I calculated the density, formation energy and volume per atom of 18 crystals that contain indium with r2SCAN in GPAW and list the results in the table below. The mean atomic mass is taken from the formula of each crystal and does not come from the computations.

```
crystal,structure,mean atomic mass (u),density (g/cm³),formation energy (eV/atom),volume per atom (Å³)
In2Co6CN,Fm-3m,60.9,8.95,0.0247,11.306
NaInF2,R-3m,44.0,4.89,-2.3369,14.924
Al4In2P5N,Cm,42.2,3.46,-0.5433,20.230
Ga3In5Au4,P-43m,130.9,9.86,-0.2619,22.059
InS,NiAs type,73.4,5.45,-0.5078,22.371
LiIn3,P6_3/mmc,87.8,6.33,-0.1851,23.040
In2CdS4,spinel,67.2,4.82,-0.8363,23.165
GaIn2,P-62m,99.8,7.04,0.0662,23.549
GaInSb2,R-3m,107.0,6.91,0.0069,25.723
GaIn2As3,I-4m2,87.4,5.48,-0.3929,26.462
CaIn2,cubic Laves,89.9,5.58,-0.4739,26.745
In3AuAs2Se2,P-4m2,106.2,6.27,-0.3831,28.095
Cs2InAgCl6,Fm-3m,70.1,4.01,-1.6872,29.058
InTlAs2,P-4m2,117.3,6.61,-0.1797,29.474
InCdSbS,R3m,95.3,5.23,-0.4693,30.256
AlGaIn2Sb4,Amm2,101.7,5.31,-0.2371,31.821
GaIn2Sb3,I-4m2,110.8,5.61,-0.2275,32.772
InSb,zinc blende,118.3,5.61,-0.2543,35.004
```

The density ranges from 3.46 g/cm³ for Al4In2P5N to 9.86 g/cm³ for Ga3In5Au4. In general, the density is higher where the formation energy is higher, although the trend is not strict. Compare LiIn3 and Ga3In5Au4. The formation energy of LiIn3 is higher (-0.1851 eV/atom against -0.2619 eV/atom), but its density is lower (6.33 g/cm³ against 9.86 g/cm³), contrary to the tendency.